The table lists volume per atom and formation energy for 11 crystals that contain silicon, calculated with r2SCAN in GPAW.

| crystal | structure | volume per atom (Å³) | formation energy (eV/atom) |
|---|---|---|---|
| Ti2TaVSi8 | C222 | 13.78 | -0.4770 |
| HfTi2V2Si3 | Pmmm | 14.86 | -0.4018 |
| HfTiV2Si8 | Cm | 14.18 | -0.3756 |
| ZrTiSi2 | Cmmm | 16.26 | -0.5110 |
| ZrTiV2Si8 | C222 | 13.98 | -0.4267 |
| CoNiSi4 | Pmmn | 12.74 | -0.4141 |
| Si7C | R3 | 15.95 | 0.3154 |
| ZrW3Si8 | Amm2 | 14.72 | -0.0576 |
| TaSi3C4 | Cm | 10.85 | 0.4503 |
| SiGe | P-3m1 | 21.45 | 0.0254 |
| Si7Ge3Sn2 | Cm | 22.88 | 0.1177 |

The largest value of volume per atom is found for Si7Ge3Sn2, the smallest for TaSi3C4. The two values are 22.88 Å³ and 10.85 Å³. The values of volume per atom and formation energy in the table are not related in a clear way. ZrTiSi2 and Si7C have nearly the same volume per atom (16.26 Å³ and 15.95 Å³) but clearly different formation energies (-0.5110 eV/atom and 0.3154 eV/atom).